Here we look at 6 point defects in crystals that contain molybdenum. Their substitution energy and change in volume per atom, as listed below, are results of calculations with MACE-MPA-0, performed in MACE 0.3.16.

| crystal | crystal structure | defect | substitution energy (eV) | change in volume (%) |
|---|---|---|---|---|
| Al5Mo | R-3c | Hg-doped, cell of 48 atoms | 1.2 | 0.902 |
| AlMo3 | Pm-3n | Ag-doped, cell of 32 atoms | 2.7 | 0.533 |
| MoSi3C4 | Cm | Ga-doped, cell of 32 atoms | 1.3 | 1.340 |
| W2MoSi6 | C222 | V-doped, cell of 36 atoms | −0.2 | −0.470 |
| Fe2MoB4 | Immm | W-doped, cell of 35 atoms | 0.4 | −0.087 |
| MoP | WC type | Pb-doped, cell of 36 atoms | 4.8 | 2.126 |

The change in volume per atom ranges from −0.470 % for V-doped W2MoSi6 to 2.126 % for Pb-doped MoP. When we compare change in volume per atom and substitution energy, we find that the two tend to rise together: a larger change in volume per atom mostly goes with a higher substitution energy. The trend does not hold for Hg-doped Al5Mo and Ag-doped AlMo3. Although the change in volume per atom of Hg-doped Al5Mo is larger (0.902 % compared with 0.533 %), its substitution energy of 1.2 eV is lower than the 2.7 eV of Ag-doped AlMo3. Each defect is neutral, and its energy is taken relative to the pure elements, with which atoms are exchanged.